### Comparing density and volume per atom in crystals of space group Imma

What the table holds is the density and volume per atom of 7 crystals of space group Imma, and every value comes from a SevenNet-l3i5 calculation run in SevenNet.

```
crystal   density (g/cm³)  volume per atom (Å³)
Ge2Sn                 5.4                  27.2
CsTeSeO6              5.4                  14.9
RbTeSeO6              4.9                  14.6
KTeSeO6               4.4                  14.4
SrTiO3                5.0                  12.2
LaGaO3                7.0                  12.2
Si2GeN4               4.9                   9.0
```

If we look down the density column, LaGaO3 has the highest density, 7.0 g/cm³, while KTeSeO6 has the lowest density, 4.4 g/cm³. As for density and volume per atom, I can't see a clear link between them in these numbers. Divide the mean atomic mass by the volume per atom and you have the density. In u and Å³, a factor of 1.6605 turns that into g/cm³. Here is a group trend. Moving one element down its column of the periodic table, the density grows each time: KTeSeO6 4.4 g/cm³, RbTeSeO6 4.9 g/cm³, CsTeSeO6 5.4 g/cm³.